For 9 crystals that contain platinum, the elastic constant C33, bulk modulus, elastic constant C44 and maximum zone-centre phonon frequency without LO shift were calculated with PET-OMat-S using UPET, and the values are given below.

| crystal | C33 (GPa) | bulk modulus (GPa) | C44 (GPa) | max. phonon at Γ, no LO shift (cm⁻¹) |
|---|---|---|---|---|
| Co9Ni2Pt (P4/mmm) | 223.3 | 155 | 140.5 | 255.2 |
| Ga2PdPt (P4/mmm) | 159.4 | 141 | 37.2 | 184.4 |
| Ni4Pt (R-3m) | 362.4 | 211 | 80.8 | 283.2 |
| FeNi4Pd2Pt (P4mm) | 224.8 | 170 | 104.5 | 255.7 |
| Fe4CoPt5 (P4/mmm) | 272.2 | 193 | 181.3 | 291.3 |
| ZnAgPt2 (P4/mmm) | 184.7 | 160 | 63.8 | 206.4 |
| MnFe6CoPt2 (P4mm) | 223.7 | 178 | 106.9 | 285.5 |
| MnPtO3 (R3c) | 163.2 | 164 | 78.9 | 551.8 |
| CoPt (NiAs type) | 345.2 | 201 | 77.6 | 229.7 |

Where the bulk modulus is higher, the elastic constant C33 is mostly higher too. This tendency is not followed by MnPtO3 and Co9Ni2Pt. Although MnPtO3 has the higher bulk modulus (164 GPa, compared with 155 GPa for Co9Ni2Pt), its elastic constant C33 of 163.2 GPa is lower than the 223.3 GPa of Co9Ni2Pt.